The following 14 crystals that contain chromium are listed with their maximum atomic spin moment, formation energy and mean nearest-neighbour distance, as calculated in Quantum ESPRESSO with PBEsol.

```json
[
  {"crystal": "Mn8Cr", "structure": "I4/mmm", "max. spin moment of an atom (μB)": 1.001, "formation energy (eV/atom)": 0.071, "mean nearest-neighbour distance (Å)": 2.3814},
  {"crystal": "Mn3Zn4Cr", "structure": "P4/mmm", "max. spin moment of an atom (μB)": 2.876, "formation energy (eV/atom)": 0.168, "mean nearest-neighbour distance (Å)": 2.5555},
  {"crystal": "CrInAsO6", "structure": "P312", "max. spin moment of an atom (μB)": 1.793, "formation energy (eV/atom)": -1.367, "mean nearest-neighbour distance (Å)": 1.9211},
  {"crystal": "MgCr4CdSe8", "structure": "F-43m", "max. spin moment of an atom (μB)": 2.823, "formation energy (eV/atom)": -0.593, "mean nearest-neighbour distance (Å)": 2.5237},
  {"crystal": "Ti2NbVCr2N6", "structure": "P-3m1", "max. spin moment of an atom (μB)": 1.966, "formation energy (eV/atom)": -1.224, "mean nearest-neighbour distance (Å)": 2.0653},
  {"crystal": "Rb4CrS4", "structure": "P-43m", "max. spin moment of an atom (μB)": 1.690, "formation energy (eV/atom)": -0.947, "mean nearest-neighbour distance (Å)": 2.6730},
  {"crystal": "Cr4FeNiS8", "structure": "F-43m", "max. spin moment of an atom (μB)": 2.375, "formation energy (eV/atom)": -0.638, "mean nearest-neighbour distance (Å)": 2.2075},
  {"crystal": "NbCrWN3", "structure": "Imm2", "max. spin moment of an atom (μB)": 2.212, "formation energy (eV/atom)": -0.637, "mean nearest-neighbour distance (Å)": 2.0737},
  {"crystal": "LiCrO2", "structure": "C2/m", "max. spin moment of an atom (μB)": 2.231, "formation energy (eV/atom)": -2.126, "mean nearest-neighbour distance (Å)": 2.0009},
  {"crystal": "Cr6As5P", "structure": "R32", "max. spin moment of an atom (μB)": 2.042, "formation energy (eV/atom)": -0.195, "mean nearest-neighbour distance (Å)": 2.3974},
  {"crystal": "NbCr5C6", "structure": "Pmmm", "max. spin moment of an atom (μB)": 1.072, "formation energy (eV/atom)": 0.012, "mean nearest-neighbour distance (Å)": 2.0297},
  {"crystal": "CuCrO2", "structure": "C2/m", "max. spin moment of an atom (μB)": 2.262, "formation energy (eV/atom)": -1.451, "mean nearest-neighbour distance (Å)": 1.8716},
  {"crystal": "Cr2O3", "structure": "R-3c", "max. spin moment of an atom (μB)": 2.130, "formation energy (eV/atom)": -2.013, "mean nearest-neighbour distance (Å)": 1.9564},
  {"crystal": "Cr6Sb5P", "structure": "R32", "max. spin moment of an atom (μB)": 2.198, "formation energy (eV/atom)": 0.066, "mean nearest-neighbour distance (Å)": 2.4695}
]
```

Formation energy and mean nearest-neighbour distance tend to rise together: where formation energy is higher, mean nearest-neighbour distance is mostly larger. The tendency does not hold for Mn8Cr and Rb4CrS4. Although the formation energy of Mn8Cr (0.071 eV/atom) is higher than that of Rb4CrS4 (-0.947 eV/atom), its mean nearest-neighbour distance (2.3814 Å) is smaller than that of Rb4CrS4 (2.6730 Å). NbCr5C6 and Cr4FeNiS8 form another exception: NbCr5C6 has the higher formation energy (0.012 eV/atom against -0.638 eV/atom), yet its mean nearest-neighbour distance is smaller (2.0297 Å against 2.2075 Å).